Films that contain tellurium: calculated ionisation energy and minimum direct gap

Using CP2K at the PBE+D3(BJ) level, we calculated the ionisation energy and minimum direct gap of 6 films that contain tellurium. The results are tabulated below. All structures were first relaxed with PBEsol and then used unchanged in the calculations.

| crystal | crystal structure | film | ionisation energy (eV) | minimum direct gap (eV) |
|---|---|---|---|---|
| Cd5TeSeS3(11-20) | R3m | 4.2 Å | 5.67 | 2.16 |
| ZnCd3HgTe5(010) | Cm | 9.1 Å | 5.10 | 1.34 |
| ZnTe(10-10) | wurtzite | 11.1 Å | 5.09 | 1.71 |
| InTe(010) | C2/m | 8.9 Å | 4.94 | 0.69 |
| Hg5Te4Se(010) | Cm | 6.8 Å | 4.69 | 0.88 |
| NaSbTeSe(11-20) | R3m | 8.4 Å | 4.47 | 1.18 |

As a rule, though not in every case, the ionisation energy is higher where the minimum direct gap is larger. For NaSbTeSe(11-20) and InTe(010) the pattern is reversed: NaSbTeSe(11-20) has the larger minimum direct gap (1.18 eV vs 0.69 eV) but the lower ionisation energy (4.47 eV vs 4.94 eV). The minimum direct gap ranges from 0.69 eV for InTe(010) to 2.16 eV for Cd5TeSeS3(11-20).